## Mean nearest-neighbour distance and density for a set of crystals that contain zinc

The table lists the mean nearest-neighbour distance and density of 9 crystals that contain zinc, calculated with PBE in the unnamed plane-wave code.

```
crystal,mean nearest-neighbour distance (Å),density (g/cm³)
Ce2ZrZnO6 (Fm-3m),2.19,6.6
Mg3Zn2O5 (Immm),2.13,4.8
Zn3Hg3Te2Se3S (P31m),2.56,6.5
Li4Mg2ZnCdAg8 (P2/m),2.77,6.7
BaZnGaPt (R3m),2.78,7.8
ZnCu (Pmma),2.57,8.2
Zn3Be2Te3S2 (Cm),2.35,4.7
ZrZnF6 (Fm-3m),2.03,3.3
Zn3P2 (P4_2/nmc),2.36,4.5
```

On the whole, the density and the mean nearest-neighbour distance rise together: where the density is higher, the mean nearest-neighbour distance is mostly larger too. Compare Ce2ZrZnO6 with Zn3P2: the density is higher for Ce2ZrZnO6 (6.6 g/cm³) than for Zn3P2 (4.5 g/cm³), while the mean nearest-neighbour distance of Ce2ZrZnO6 (2.19 Å) is smaller than that of Zn3P2 (2.36 Å). This is an exception to the tendency. Ce2ZrZnO6 and Li4Mg2ZnCdAg8 have nearly the same density (6.6 g/cm³ and 6.7 g/cm³), but clearly different values of mean nearest-neighbour distance: 2.19 Å and 2.77 Å.